## Computed lattice parameter c, density of states near the Fermi level and mean nearest-neighbour distance for crystals of space group P6_222

For 7 crystals of space group P6_222, the table gives the lattice parameter c, density of states near the Fermi level and mean nearest-neighbour distance as RPBE calculations in VASP yield them.

```
crystal  c (Å)  DOS within 0.2 eV of the Fermi level (states/eV per atom)  mean nearest-neighbour distance (Å)
Al2Sn    7.988                                                      0.515                                2.988
TaAs2    7.335                                                      0.574                                2.828
Al2Si    7.263                                                      0.417                                2.753
NbAl2    7.040                                                      0.812                                2.748
TaAl2    6.999                                                      0.691                                2.739
TaGe2    6.848                                                      0.382                                2.703
TaSi2    6.620                                                      0.366                                2.593
```

Sorting the crystals by mean nearest-neighbour distance gives exactly the same order as sorting them by lattice parameter c, without exception. Of the crystals in the table, 4 contain tantalum. Their mean lattice parameter c is 6.950 Å, against 7.430 Å for the remainder. The lattice parameter c ranges from 6.620 Å for TaSi2 to 7.988 Å for Al2Sn.